## Calculated distance to the site's neighbours and change in volume per atom of point defects in crystals that contain gallium

The following table gives calculated distance to the site's neighbours and change in volume per atom for 16 point defects in crystals that contain gallium. The calculations used r2SCAN as implemented in VASP 6.6.1.

| crystal | crystal structure | defect | mean distance to neighbours (Å) | change in volume (%) |
|---|---|---|---|---|
| GaIn2BiP2 | P3m1 | Si-doped, cell of 24 atoms | 2.459 | -2.8 |
| GaIn2N3 | P3m1 | 25% Mg | 2.098 | -2.8 |
| Ga2In2Sb3P | R3m | 12.5% Pb | 2.871 | 2.2 |
| GaIn5N6 | P3m1 | Mg-doped, cell of 36 atoms | 2.083 | -1.0 |
| MgGaNi2 | Heusler | In-doped, cell of 32 atoms | 2.561 | 1.2 |
| Ga2O3 | C2/m | 8.33% Sn | 2.008 | 3.5 |
| Ga3SbAs2 | P3m1 | S-doped, cell of 36 atoms | 2.487 | -0.7 |
| GaIn3P4 | P-43m | 12.5% Te | 2.821 | 5.8 |
| KGa3 | F222 | Hg-doped, cell of 24 atoms | 2.790 | 1.3 |
| GaIn3N4 | P3m1 | 25% C | 2.203 | 1.7 |
| GaAlN2 | P3m1 | 12.5% Si | 2.422 | 7.8 |
| Ga3AlAs4 | Pmm2 | Ge-doped, cell of 32 atoms | 2.519 | 1.0 |
| AlGa3S6 | R3 | Pb-doped, cell of 30 atoms | 2.766 | 4.0 |
| MgScGaO4 | R3m | Au-doped, cell of 28 atoms | 2.212 | 2.8 |
| GaInAs2 | P-4m2 | Cd-doped, cell of 32 atoms | 2.628 | 1.2 |
| Ga2CS | P3m1 | 25% Cd, +2% biaxial strain in the (0001) plane | 2.200 | 4.2 |

- Among the crystals listed, Ga2In2Sb3P with 12.5% Pb has the largest distance to the site's neighbours, at 2.871 Å, and Ga2O3 with 8.33% Sn the smallest distance to the site's neighbours, at 2.008 Å.
- No consistent trend connects the change in volume per atom with the distance to the site's neighbours in this table.
- The 3 crystals that contain phosphorus have a mean distance to the site's neighbours of 2.717 Å. For the others, the mean is 2.383 Å.